**Computed volume per atom, elastic constant C11, elastic constant C12 and shear modulus of crystals that contain indium**

We calculated the volume per atom, elastic constant C11, elastic constant C12 and shear modulus of 13 crystals that contain indium. The method was r2SCAN+rVV10, and the program was the unnamed code. The results fill the table below.

\begin{tabular}{lrrrrr}
\hline
crystal & structure & volume per atom (Å³) & C11 (GPa) & C12 (GPa) & shear modulus (GPa) \\
\hline
ScAlIn2O6 & P-6m2 & 11.78 & 291 & 171.90 & 76.42 \\
ScInO3 & R-3 & 12.12 & 319 & 164.30 & 77.96 \\
YAlInN3 & P3m1 & 11.77 & 343 & 150.85 & 98.32 \\
YScInN3 & P3m1 & 12.77 & 367 & 113.59 & 113.22 \\
InAgO2 & R-3m & 14.57 & 186 & 78.41 & 30.02 \\
In2S3 & R-3c & 22.06 & 136 & 77.14 & 28.09 \\
InCuSe2 & I-42d & 24.20 & 82 & 55.68 & 22.86 \\
InGe2BiS5 & P3m1 & 22.57 & 86 & 53.59 & 16.01 \\
InGe2SbS5 & P3m1 & 22.14 & 94 & 48.39 & 18.78 \\
ScInGe2S5 & P3m1 & 21.96 & 91 & 44.41 & 13.74 \\
In2SbP & P3m1 & 29.89 & 89 & 40.94 & 24.94 \\
Ga2In3P5 & I-4m2 & 23.23 & 139 & 31.48 & 40.83 \\
In4Se3S & P3m1 & 28.76 & 73 & 24.73 & 15.54 \\
\hline
\end{tabular}

At the top for shear modulus stands YScInN3, with 113.22 GPa. At the bottom stands ScInGe2S5, with 13.74 GPa. As a rule, the elastic constant C11 goes up with the shear modulus. It is a tendency, not a law. InCuSe2 and ScInGe2S5 go against the trend. The shear modulus is 22.86 GPa for InCuSe2 and 13.74 GPa for ScInGe2S5. But the elastic constant C11 is 82 GPa for InCuSe2 and 91 GPa for ScInGe2S5, so it is lower for InCuSe2. The 5 crystals that contain sulfur have a mean shear modulus of 18.43 GPa. The others average 60.57 GPa.